# Crystals that contain magnesium: band gaps

The following table gives band gaps for 15 crystals that contain magnesium. These are calculated values, obtained with GPAW 26.7.0 at the PBE0@PBE level. All structures were first relaxed at the LDA level. Unlike the other columns, the mean atomic mass is fixed by the formula and not calculated. The calculations do not indicate which of these crystals can be made. Some have so far been described only on paper.

```
crystal             mean atomic mass (u)  band gap (eV)
CaMgSi2O6 (C2/c)                    21.7           8.02
Mg2SiGeO6 (R3)                      24.5           7.64
MgO (rock salt)                     20.2           7.58
MgSiO3 (C2/m)                       20.1           7.45
Mg4Si3GeN8 (P1)                     22.9           6.02
Sr2MgWO6 (I4/m)                     47.9           5.61
Mg4SiGe3N8 (P1)                     28.5           5.41
MgS (zinc blende)                   28.2           5.35
MgSnO3 (R-3)                        38.2           5.32
Mg3ZnO4 (P3m1)                      25.3           4.80
MgZnO2 (P4/mmm)                     30.4           4.46
MgTe (zinc blende)                  76.0           4.04
MgGe2O4 (Imma)                      33.4           2.73
MgZn2CdO4 (P4mm)                    41.4           2.48
MgSn2O4 (Imma)                      46.5           2.17
```

The band gap ranges from 2.17 eV for MgSn2O4 to 8.02 eV for CaMgSi2O6. There is a general tendency for the mean atomic mass to be lower where the band gap is larger.

Compare Sr2MgWO6 with MgZnO2: band gap 5.61 eV against 4.46 eV, mean atomic mass 47.9 u against 30.4 u. Here the larger band gap comes with a higher mean atomic mass, contrary to the tendency. The 5 crystals that contain silicon have a mean band gap of 6.91 eV, against 4.45 eV for the remainder.